### Table of band gap, electronic permittivity and mean nearest-neighbour distance for crystals that contain gallium

I calculated the band gap, electronic permittivity and mean nearest-neighbour distance of 8 crystals that contain gallium with PBE, using the unnamed plane-wave code, and the values are collected in the table below. I added the mean atomic mass for comparison, but it comes straight from the formula rather than from the calculations.

```json
[
  {"crystal": "AlGa5P6", "structure": "P3m1", "band gap (eV)": 1.37, "mean atomic mass (u)": 47, "electronic relative permittivity": 9.98, "mean nearest-neighbour distance (Å)": 2.3817},
  {"crystal": "GaN", "structure": "rock salt", "band gap (eV)": 0.41, "mean atomic mass (u)": 42, "electronic relative permittivity": 8.55, "mean nearest-neighbour distance (Å)": 2.1341},
  {"crystal": "ScGa2N3", "structure": "Cm", "band gap (eV)": 2.04, "mean atomic mass (u)": 38, "electronic relative permittivity": 6.42, "mean nearest-neighbour distance (Å)": 1.9880},
  {"crystal": "ScAl2GaIn2N6", "structure": "Cm", "band gap (eV)": 1.45, "mean atomic mass (u)": 40, "electronic relative permittivity": 6.30, "mean nearest-neighbour distance (Å)": 1.9851},
  {"crystal": "Ga3AlN4", "structure": "Pm", "band gap (eV)": 2.21, "mean atomic mass (u)": 37, "electronic relative permittivity": 5.56, "mean nearest-neighbour distance (Å)": 1.9349},
  {"crystal": "Al3Ga2InN6", "structure": "P1", "band gap (eV)": 2.23, "mean atomic mass (u)": 35, "electronic relative permittivity": 5.49, "mean nearest-neighbour distance (Å)": 1.9305},
  {"crystal": "Al2GaBN4", "structure": "Pm", "band gap (eV)": 3.18, "mean atomic mass (u)": 24, "electronic relative permittivity": 5.18, "mean nearest-neighbour distance (Å)": 1.7488},
  {"crystal": "GaF3", "structure": "R-3c", "band gap (eV)": 4.69, "mean atomic mass (u)": 32, "electronic relative permittivity": 2.33, "mean nearest-neighbour distance (Å)": 1.9199}
]
```

I see a general trend: a larger band gap usually comes with a lower mean atomic mass. An exception I noticed is AlGa5P6: its band gap of 1.37 eV is above the 0.41 eV of GaN, but its mean atomic mass, 47 u, is higher than the 42 u I get for GaN.

Keep in mind that PBE usually gives band gaps smaller than the measured values.